Using PET-OMAD-S as implemented in UPET, we computed the bulk modulus, elastic constant C44 and elastic constant C11 of 7 crystals that contain tellurium. The table below summarizes these values.

```
crystal       structure  bulk modulus (GPa)  C44 (GPa)  C11 (GPa)
HgTe             P3_121                31.9       16.4      45.71
Li2Zn3Te4         P-43m                36.5       18.6      53.09
HgCdTe2             R3m                38.8        8.7      57.62
Cd2TeS             R-3m                63.6       31.5      88.60
Zn2Cd4Te3Se3       P3m1                46.8       14.0      67.27
Na2Ca3Te4         P-43m                18.3        4.0      26.04
Hg4Te3Se            R3m                42.6        9.8      62.50
```

The bulk modulus and the elastic constant C11 rank these crystals identically, with no crystal out of place. The values of the bulk modulus span from 18.3 GPa, found for Na2Ca3Te4, to 63.6 GPa, found for Cd2TeS.